This table gives calculated values of the maximum atomic spin moment and gap between filled and empty levels for 8 point defects in crystals that contain oxygen, obtained with RS-DDH in the unnamed plane-wave code. Structural relaxation preceded the calculations and was done with r2SCAN.

| crystal | crystal structure | defect | max. spin moment of an atom (μB) | gap between filled and empty levels (eV) |
|---|---|---|---|---|
| ZnMoO4 | P2/c | Cu-doped, cell of 24 atoms | 0.78 | 2.971 |
| Y3TaO7 | Cmcm | Mo-doped, cell of 44 atoms | 0.61 | 2.742 |
| BiFeO3 | R3c | Ga-doped, cell of 40 atoms | 3.97 | 2.627 |
| TaInO4 | P2/c | Re-doped, cell of 24 atoms | 1.05 | 2.455 |
| Ga4GeO8 | C2/m | Cd-doped, cell of 26 atoms | 0.29 | 1.472 |
| AlCuO2 | P6_3/mmc | Pd-doped, cell of 32 atoms | 0.43 | 1.156 |
| Sr2Ti3O8 | C2/m | Sc-doped, cell of 26 atoms | 0.23 | 0.536 |
| ScVO4 | I4_1/a | Pb-doped, cell of 24 atoms | 0.28 | 0.328 |

- With some exceptions, the crystals with larger maximum atomic spin moments are also those with larger gaps between filled and empty levels.
- Ga-doped BiFeO3 and Cu-doped ZnMoO4 run against this tendency. Although the maximum atomic spin moment of Ga-doped BiFeO3 is larger, 3.97 μB as against 0.78 μB, its gap between filled and empty levels (2.627 eV) is smaller than that of Cu-doped ZnMoO4 (2.971 eV).
- The gap between filled and empty levels ranges from 0.328 eV for Pb-doped ScVO4 to 2.971 eV for Cu-doped ZnMoO4.